The table lists the band gaps of 15 crystals of space group Cmmm that contain oxygen, calculated with PBE+U in VASP. The crystal structures had been relaxed with PBEsol beforehand. Unlike the other columns, the mean atomic mass is fixed by the chemical formula.

| crystal | band gap (eV) | mean atomic mass (u) |
|---|---|---|
| Si3GeO8 | 3.921 | 23.7 |
| ZrHf3O8 | 3.817 | 62.9 |
| ZrSi3O8 | 2.966 | 25.3 |
| Ti2SnPb3O9 | 2.733 | 65.3 |
| ZrTi3O8 | 2.357 | 30.2 |
| TiSi3O8 | 2.288 | 21.7 |
| Ta2O5 | 2.190 | 63.1 |
| ZrGe3O8 | 1.922 | 36.4 |
| Nb2O5 | 1.578 | 38.0 |
| Ti3PbO8 | 1.303 | 39.9 |
| W2MoO9 | 0.460 | 50.6 |
| Ge3PbO8 | 0.341 | 46.1 |
| TiNbO4 | 0.000 | 34.1 |
| TiVO4 | 0.000 | 27.1 |
| V3PbO8 | 0.000 | 40.7 |

The 3 crystals that contain silicon have a mean band gap of 3.058 eV. The others have a mean of 1.392 eV. Sorting by the band gap does not give any clear pattern in the mean atomic mass.